Survey of mean nearest-neighbour distance and density across crystals that contain cobalt

The table below gives the mean nearest-neighbour distance and density of 14 crystals that contain cobalt, calculated with MACE-MPA-0 in MACE 0.3.16. Of the quantities tabulated, only the mean atomic mass is obtained from the formula rather than calculated.

```
crystal              mean nearest-neighbour distance (Å)  mean atomic mass (u)  density (g/cm³)
Co2NiSi6 (P-3m1)                                   2.309                    38             4.87
FeCo3S8 (R-3)                                      2.199                    41             5.04
Ti3Co2Ni2Si5 (Pmm2)                                2.366                    43             5.08
ScCo2Si2 (I4/mmm)                                  2.379                    44             5.32
Co2GeSeS2 (P2_1)                                   2.294                    56             6.24
CoPdIr2Si8 (R-3m)                                  2.407                    65             7.08
MnCoSiGe (P2_1)                                    2.336                    54             7.49
Co4SiGe3 (Cm)                                      2.367                    60             7.73
FeCo (Cmme)                                        2.453                    57             8.24
CoAg (P4/mmm)                                      2.682                    83             9.51
Co3W (P6_3/mmc)                                    2.490                    90            12.93
Fe3CoNiPt3 (P2/m)                                  2.620                   109            13.49
Ta2Co3PtRu2 (C2/m)                                 2.670                   117            14.03
TaCo2W2 (I4/mmm)                                   2.571                   133            15.54
```

Of the crystals listed, CoAg has the largest mean nearest-neighbour distance, at 2.682 Å, and FeCo3S8 the smallest mean nearest-neighbour distance, at 2.199 Å. Taken as a whole, the table suggests that a larger mean nearest-neighbour distance usually accompanies a higher density. One departure from the trend involves MnCoSiGe and ScCo2Si2. The density is 7.49 g/cm³ for MnCoSiGe and 5.32 g/cm³ for ScCo2Si2, whereas the mean nearest-neighbour distance is 2.336 Å and 2.379 Å respectively, so the mean nearest-neighbour distance of MnCoSiGe is smaller despite its higher density. TaCo2W2 and CoAg also run against the tendency, in that the higher density belongs to TaCo2W2 (15.54 g/cm³, against 9.51 g/cm³ for CoAg), while the mean nearest-neighbour distance of TaCo2W2, 2.571 Å, is smaller than the 2.682 Å found for CoAg.